For 15 crystals that contain tin, the band gaps were calculated with LDA in the unnamed code and are given in the table. No calculation lies behind the mean atomic mass. The formula fixes it.

```
crystal            band gap (eV)  mean atomic mass (u)
Ca3SnH2 (Cmcm)              0.09                    40
SnO2 (P4_2/mnm)             1.16                    50
SnO2 (Amm2)                 1.15                    50
SrSnO3 (I4/mcm)             2.17                    51
SnS2 (Fd-3m)                0.91                    61
SnS2 (P6_3mc)               0.84                    61
Sn2S3 (Pnma)                0.29                    67
SnS (P-1)                   1.11                    75
SnBr4 (P2_1/c)              2.12                    88
SnSe2 (CdI2 type)           0.18                    92
SnSe (Cmmm)                 0.00                    99
Nb3Sn (Pm-3n)               0.00                    99
PdSn4 (Ccce)                0.00                   116
PtSn2 (fluorite)            0.00                   144
SnBi3 (I4/mmm)              0.00                   186
```

SnO2 (P4_2/mnm) and SrSnO3 have nearly the same mean atomic mass (50 u and 51 u) but clearly different band gap (1.16 eV and 2.17 eV). On the whole, as mean atomic mass rises, band gap falls, with some departures. SnBr4 and Ca3SnH2 do not fit. The mean atomic mass is higher for SnBr4 (88 u against 40 u), while the band gap of SnBr4 is larger (2.12 eV against 0.09 eV). The 3 crystals that contain oxygen have a mean band gap of 1.49 eV, the others one of 0.46 eV.